Using r2SCAN in the unnamed plane-wave code, we calculate the density of states near the Fermi level and distance to the site's neighbours for each of 14 point defects in crystals that contain nitrogen. The table shows the values.

\begin{tabular}{lrrrr}
\hline
crystal & crystal structure & defect & DOS within 0.4 eV of the Fermi level (states/eV per atom) & mean distance to neighbours (Å) \\
\hline
MgMnMo2N4 & P-3m1 & 6.25\% C & 0.18 & 2.1484 \\
Ta3Nb5N8 & Pm & 10\% Pb & 0.20 & 2.4343 \\
Zr3CN2 & C2/m & B-doped, cell of 24 atoms & 0.26 & 2.3285 \\
ZrHfN2 & P4/mmm & 25\% Pb, +1\% biaxial strain in the (001) plane & 0.29 & 2.4275 \\
Hf4Ti3N7 & R-3m & 14.3\% P & 0.37 & 2.5433 \\
WN & WC type & Cd-doped, cell of 36 atoms & 0.37 & 2.3447 \\
WMoN2 & Pmc2\_1 & Ti-doped, cell of 32 atoms & 0.37 & 2.1774 \\
HfTi4N5 & R-3m & 6.67\% C & 0.39 & 2.1146 \\
Zr2InN & P6\_3/mmc & P-doped, cell of 32 atoms & 0.40 & 2.4451 \\
TaMoN2 & P-6 & In-doped, cell of 36 atoms & 0.42 & 2.2458 \\
ThN & rock salt & Cl-doped, cell of 32 atoms & 0.42 & 2.7453 \\
V2N3 & P-3m1 & Ni-doped, cell of 35 atoms & 0.43 & 2.1161 \\
Nb2Cr2CN & P4mm & F-doped, cell of 24 atoms & 0.45 & 2.2947 \\
Sc3InN & Pm-3m & Sn-doped, cell of 35 atoms & 0.48 & 3.1518 \\
\hline
\end{tabular}

The distance to the site's neighbours does not follow the density of states near the Fermi level in any clear way in this set. The distance to the site's neighbours is largest for Sn-doped Sc3InN, at 3.1518 Å, and smallest for HfTi4N5 with 6.67% C, at 2.1146 Å.